The table below holds the maximum gap near the Fermi level and change in volume per atom for 10 point defects in crystals that contain germanium. All values are computed with PBEsol in the unnamed plane-wave code.

| crystal | crystal structure | defect | max. gap near the Fermi level (eV) | change in volume (%) |
|---|---|---|---|---|
| In2Ge2O7 | C2/m | 25% Si | 2.21 | -2.5 |
| CuIrGeS4 | Imma | Al-doped, cell of 28 atoms | 0.61 | -0.3 |
| ZnGeP2 | I-42d | Ag-doped, cell of 40 atoms | 0.94 | 0.5 |
| GeS2 | Fdd2 | Se-doped, cell of 36 atoms | 2.27 | 0.8 |
| Na2Ge3P3 | C2/m | Sn-doped, cell of 48 atoms | 0.67 | 0.8 |
| Ge3N4 | I-43d | 6.25% C | 0.70 | 1.0 |
| Zn2Ge2As3P | C2 | In-doped, cell of 32 atoms | 0.33 | 1.2 |
| SiGeO4 | Cmmm | Ag-doped, −1.5% biaxial strain in the (001) plane, cell of 48 atoms | 2.18 | 1.9 |
| Al2SiGeO7 | Cm | 7.14% F | 1.82 | 3.2 |
| SiGe5N8 | Pm | In-doped, cell of 28 atoms | 2.19 | 3.5 |

In this table I see no clear relation between the maximum gap near the Fermi level and the change in volume per atom. I find the largest maximum gap near the Fermi level for Se-doped GeS2 (2.27 eV) and the smallest maximum gap near the Fermi level for In-doped Zn2Ge2As3P (0.33 eV). For In2Ge2O7 with 25% Si I get a maximum gap near the Fermi level of 2.21 eV and for Ag-doped SiGeO4 one of 2.18 eV, nearly the same. The change in volume per atom, however, is -2.5 % for In2Ge2O7 with 25% Si and 1.9 % for Ag-doped SiGeO4. The 3 crystals that contain phosphorus have a mean maximum gap near the Fermi level of 0.65 eV, the others one of 1.71 eV.